For 9 crystals that contain oxygen, the band gaps were calculated with PBE using SIESTA. The results are given below. The geometries used here had been relaxed with r2SCAN. Unlike the other columns, the mean atomic mass follows directly from the formula.

| crystal | structure | mean atomic mass (u) | band gap (eV) |
|---|---|---|---|
| K2ZrWO6 | P4/mmm | 45 | 0.0 |
| ZrTiO4 | P2_1 | 34 | 2.5 |
| In2CO3 | P6_3/mcm | 48 | 0.0 |
| Sr2TaBiO6 | P4/mmm | 66 | 0.0 |
| Rb3TaO8 | I-42m | 47 | 3.1 |
| Tl2CO3 | P6_3/mcm | 78 | 0.6 |
| Si2SnCO8 | Imm2 | 26 | 2.4 |
| CaCO3 | R-3c | 20 | 5.1 |
| KTi2BiO6 | Fm-3m | 44 | 1.4 |

Where the band gap is larger, the mean atomic mass is usually lower. The tendency does not hold for Rb3TaO8 and Si2SnCO8. Although Rb3TaO8 has the larger band gap, 3.1 eV compared with 2.4 eV, its mean atomic mass of 47 u is higher than the 26 u of Si2SnCO8.